For 9 crystals of space group I4/m, the formation energy and density of states near the Fermi level come from calculations with r2SCAN in VASP 6.6.1. The table collects them. The mean atomic mass is not a result of the calculations. It follows from the formula.

```
crystal    formation energy (eV/atom)  DOS within 0.2 eV of the Fermi level (states/eV per atom)  mean atomic mass (u)
Ir4W                          −0.1851                                                      0.793                   191
Nb5Te4                        −0.4461                                                      0.582                   108
Cu4TeSe5                      −0.0340                                                      0.515                    78
Nb5Se4                        −0.8006                                                      0.513                    87
Nb5S4                         −1.0319                                                      0.503                    66
ZrTi4N5                       −1.9368                                                      0.415                    35
Ti5CN4                        −1.8171                                                      0.387                    31
Sr2NbPbO6                     −2.6346                                                      0.198                    57
Cd4HgO5                       −1.0559                                                      0.139                    73
```

Crystals with a higher formation energy mostly have a higher density of states near the Fermi level as well. An exception to the trend: Cd4HgO5 has a higher formation energy than ZrTi4N5 (−1.0559 eV/atom against −1.9368 eV/atom), but a lower density of states near the Fermi level (0.139 states/eV per atom against 0.415 states/eV per atom). Ir4W has the highest density of states near the Fermi level in the table, 0.793 states/eV per atom. Cd4HgO5 has the lowest, 0.139 states/eV per atom.